**Crystals of space group P6_3/mmc, volume per atom, density and formation energy from calculation**

The table lists the calculated volume per atom, density and formation energy of 8 crystals of space group P6_3/mmc, obtained with PBEsol in Quantum ESPRESSO 7.5. Unlike the other quantities, the mean atomic mass is taken from the formula rather than calculated.

| crystal | volume per atom (Å³) | density (g/cm³) | formation energy (eV/atom) | mean atomic mass (u) |
|---|---|---|---|---|
| Na3Bi | 30.479 | 3.79 | -0.383 | 69.5 |
| Ti3Ga | 15.733 | 5.63 | -0.357 | 53.3 |
| Ga2Cd4O7 | 13.604 | 6.58 | -1.261 | 53.9 |
| Ti2Sn | 17.677 | 6.71 | -0.408 | 71.5 |
| Li2HgPb | 22.847 | 7.66 | -0.230 | 105.4 |
| YRu2 | 17.199 | 9.37 | -0.273 | 97.0 |
| Ta2V3Si | 14.275 | 10.52 | -0.374 | 90.5 |
| Cr3Pt | 12.300 | 11.85 | -0.008 | 87.8 |

Na3Bi has the lowest density (3.79 g/cm³), and Cr3Pt the highest (11.85 g/cm³). Mean atomic mass and density tend to rise together, a higher mean atomic mass mostly going with a higher density. The tendency does not hold for Li2HgPb and Cr3Pt: the mean atomic mass of Li2HgPb is higher (105.4 u against 87.8 u), while its density is lower (7.66 g/cm³ against 11.85 g/cm³). Although the atoms of Li2HgPb are heavier than those of Cr3Pt, each occupies 22.847 Å³ against 12.300 Å³, which makes Li2HgPb the less dense crystal.